### Computed mean nearest-neighbour distance, maximum atomic spin moment and band gap across crystals of space group I4_1md that contain oxygen

For 14 crystals of space group I4_1md that contain oxygen, the table gives the mean nearest-neighbour distance, maximum atomic spin moment and band gap. These are calculated values, obtained with PBEsol in VASP 6.6.1. The mean atomic mass is not a calculated result. It follows directly from the chemical formula.

```
crystal  mean atomic mass (u)  mean nearest-neighbour distance (Å)  max. spin moment of an atom (μB)  band gap (eV)
GdAgSeO                  90.0                               2.3445                              6.75            0.7
V2TeO2                   52.3                               2.0165                              1.35            0.0
TaCrO4                   49.5                               1.9427                              2.74            0.9
TaVO4                    49.3                               1.9703                              1.73            0.0
HfVO4                    48.9                               1.9330                              0.99            0.0
TiTaO4                   48.8                               1.9900                              0.50            0.0
V2SeO2                   42.6                               1.9774                              1.13            0.0
NbCrO4                   34.8                               1.9271                              2.69            0.6
NbVO4                    34.6                               1.9496                              1.62            0.0
V2SO2                    33.2                               1.9483                              1.03            0.0
MnCr2O4                  31.8                               1.9811                              4.20            1.1
VGeO4                    31.3                               1.8946                              0.99            0.0
TiVO4                    27.1                               1.8550                              0.94            0.0
VSiO4                    23.8                               1.7802                              1.00            0.3
```

Of all entries, GdAgSeO has the largest mean nearest-neighbour distance (2.3445 Å) and VSiO4 has the smallest mean nearest-neighbour distance (1.7802 Å). As a rough rule in this set, the higher the mean atomic mass, the larger the mean nearest-neighbour distance, with some pairs breaking the pattern.

A case that breaks the pattern is HfVO4. Its mean atomic mass of 48.9 u is higher than the 31.8 u of MnCr2O4, and yet its mean nearest-neighbour distance, at 1.9330 Å, is smaller than the 1.9811 Å of MnCr2O4. A further case is TaCrO4 compared with V2SeO2: TaCrO4 has a higher mean atomic mass, 49.5 u against 42.6 u, but a mean nearest-neighbour distance that is smaller, 1.9427 Å against 1.9774 Å. The series V2SO2 1.9483 Å, V2SeO2 1.9774 Å, V2TeO2 2.0165 Å replaces one element by the next one down its group each time. The mean nearest-neighbour distance increases at each step.